Each row of the table is one of 10 point defects in crystals that contain sulfur. The columns give the change in volume per atom and density of states near the Fermi level. These are results of PBE+D3(BJ) calculations in GPAW.

| crystal | crystal structure | defect | change in volume (%) | DOS within 0.4 eV of the Fermi level (states/eV per atom) |
|---|---|---|---|---|
| ScNbSe2S2 | P3m1 | 12.5% Cl | 1.2 | 0.613 |
| VSbS4 | P-6m2 | Ge-doped, cell of 24 atoms | −4.1 | 0.538 |
| TaVS4 | P-6m2 | Cr-doped, cell of 24 atoms | −2.1 | 0.476 |
| Pt3Se5S | P3m1 | 20% Cl | 2.0 | 0.440 |
| TaFeS4 | P-6m2 | 25% Br | 4.1 | 0.338 |
| TaS2 | CdI2 type | 25% Sc | 4.1 | 0.314 |
| VMoS4 | P-3m1 | 4.17% P | −0.6 | 0.312 |
| NbMoSeS3 | P3m1 | Bi-doped, cell of 24 atoms | 1.1 | 0.283 |
| TaMoSe3S | P3m1 | 16.7% Cl, +1% biaxial strain in the (0001) plane | 0.1 | 0.191 |
| TiS2 | CdI2 type | 11.1% Sc, +3% biaxial strain in the (0001) plane | −0.4 | 0.169 |

No crystal in the table has a density of states near the Fermi level above that of ScNbSe2S2 with 12.5% Cl, which is 0.613 states/eV per atom. No crystal has one below that of TiS2 with 11.1% Sc, which is 0.169 states/eV per atom. There is no clear link between the change in volume per atom and the density of states near the Fermi level in this set. Split the table into two groups. The 3 crystals that contain molybdenum have a mean density of states near the Fermi level of 0.262 states/eV per atom. The rest have a mean of 0.413 states/eV per atom.